Crystals of space group Pm that contain phosphorus: volume per atom and shear modulus

For 11 crystals of space group Pm that contain phosphorus, the volume per atom and shear modulus were calculated with PET-OMat-S. The calculations were done in UPET. The table shows the results.

| crystal | volume per atom (Å³) | shear modulus (GPa) |
|---|---|---|
| AlSb5P6 | 23.183 | 19.3 |
| AlGa2BiP4 | 23.182 | 21.5 |
| AlIn3As2P2 | 26.293 | 30.9 |
| GaIn5P6 | 25.457 | 32.6 |
| Cu6AsPS8 | 18.019 | 32.9 |
| Al6Sb2As3P | 25.173 | 34.7 |
| Al5GaAs5P | 23.102 | 40.4 |
| Sc3B5P8 | 15.039 | 53.7 |
| Co8AsP3 | 11.065 | 68.5 |
| Al4B4P3N5 | 10.077 | 98.0 |
| TaNb3P2N2 | 13.761 | 100.0 |

- Of all crystals in the table, AlIn3As2P2 has the largest volume per atom, at 26.293 Å³. Al4B4P3N5 has the smallest volume per atom, at 10.077 Å³.
- The shear modulus and the volume per atom seem to move in opposite directions. There may be exceptions to this.
- Comparing AlIn3As2P2 and AlSb5P6 shows an exception. The shear modulus is higher for AlIn3As2P2 (30.9 GPa) than for AlSb5P6 (19.3 GPa). The volume per atom, however, is larger for AlIn3As2P2 (26.293 Å³) than for AlSb5P6 (23.183 Å³).
- The tendency also fails for GaIn5P6 and AlGa2BiP4. GaIn5P6 has a shear modulus of 32.6 GPa, while AlGa2BiP4 has 21.5 GPa. So GaIn5P6 has the higher shear modulus. Its volume per atom is larger, though, with 25.457 Å³ against 23.182 Å³ for AlGa2BiP4.